These are calculated values, not measured ones: maximum atomic spin moment, Fermi velocity and degree of spin polarisation near the Fermi level for 6 crystals that contain gadolinium, computed with r2SCAN using VASP. The crystal structures were relaxed with PBEsol beforehand, and these calculations use those geometries. The mean atomic mass column needs no calculation, since it is fixed by the formula.

```
crystal	structure	mean atomic mass (u)	max. spin moment of an atom (μB)	mean Fermi velocity (×10⁵ m/s)	degree of spin polarisation (%)
GdCd	CsCl type	134.83	7.0	4.581	4
GdC2	I4/mmm	60.42	6.8	8.632	10
LiGdAg2	P4/mmm	94.98	7.0	5.887	14
GdZn	CsCl type	111.31	7.0	4.654	15
GdCu	CsCl type	110.40	6.9	4.923	15
Gd2SiGe	Amm2	103.80	6.9	3.751	19
```

The Fermi velocity ranges from 3.751 ×10⁵ m/s for Gd2SiGe up to 8.632 ×10⁵ m/s for GdC2. There is a tendency for the mean atomic mass to be lower where the Fermi velocity is higher. An exception to this is GdZn compared with Gd2SiGe. Its Fermi velocity is higher (4.654 ×10⁵ m/s against 3.751 ×10⁵ m/s), and still its mean atomic mass (111.31 u) is higher than that of Gd2SiGe (103.80 u).